This covers 17 iron-doped crystals. The maximum gap near the Fermi level, distance to the site's neighbours and change in volume per atom in the table were all obtained from PBEsol calculations in the unnamed plane-wave code.

| crystal | crystal structure | defect | max. gap near the Fermi level (eV) | mean distance to neighbours (Å) | change in volume (%) |
|---|---|---|---|---|---|
| Nb2O5 | C2/c | Fe-doped, cell of 28 atoms | 0.90 | 1.8727 | -3.2 |
| BaZrO3 | cubic perovskite | Fe-doped, cell of 40 atoms | 1.07 | 1.9990 | -2.2 |
| Bi2SeO2 | I4/mmm | Fe-doped, cell of 25 atoms | 0.26 | 1.9740 | -2.1 |
| CdTe | wurtzite | Fe-doped, cell of 36 atoms | 0.36 | 2.6021 | -1.4 |
| Ge | P6_3/mmc | Fe-doped, cell of 48 atoms | 0.28 | 2.2708 | -1.4 |
| RhP2 | P2_1/c | Fe-doped, cell of 36 atoms | 0.43 | 2.2425 | -1.2 |
| MnF2 | P4_2/mnm | Fe-doped, cell of 24 atoms | 1.12 | 2.0759 | -1.0 |
| HfTiPb2O6 | Pmm2 | Fe-doped, cell of 40 atoms | 0.95 | 1.9379 | -0.6 |
| ZnTe | wurtzite | Fe-doped, cell of 36 atoms | 0.44 | 2.5796 | -0.2 |
| ZnSe | zinc blende | Fe-doped, cell of 54 atoms | 0.64 | 2.4090 | -0.1 |
| AlGaIn2N4 | P2_1 | Fe-doped, cell of 32 atoms | 0.36 | 1.9845 | 0.0 |
| AlCuO2 | P6_3/mmc | Fe-doped, cell of 32 atoms | 0.24 | 1.8552 | 0.1 |
| Ga3AlN4 | Cm | Fe-doped, cell of 32 atoms | 0.61 | 1.9517 | 0.1 |
| Si2GeSnO8 | C2 | Fe-doped, cell of 48 atoms | 0.73 | 1.7652 | 0.1 |
| Ga2O3 | C2/m | Fe-doped, cell of 40 atoms | 0.97 | 2.0348 | 0.4 |
| Mg4NiO5 | C2/m | Fe-doped, cell of 50 atoms | 1.15 | 2.1203 | 0.5 |
| GeO2 | P3_121 | Fe-doped, cell of 27 atoms | 0.76 | 1.7649 | 1.7 |

The maximum gap near the Fermi level ranges from 0.24 eV for Fe-doped AlCuO2 up to 1.15 eV for Fe-doped Mg4NiO5. There's no clear trend linking the change in volume per atom to the maximum gap near the Fermi level among these crystals. The mean maximum gap near the Fermi level is 0.40 eV among the 3 crystals that contain aluminium and 0.72 eV among the remaining ones.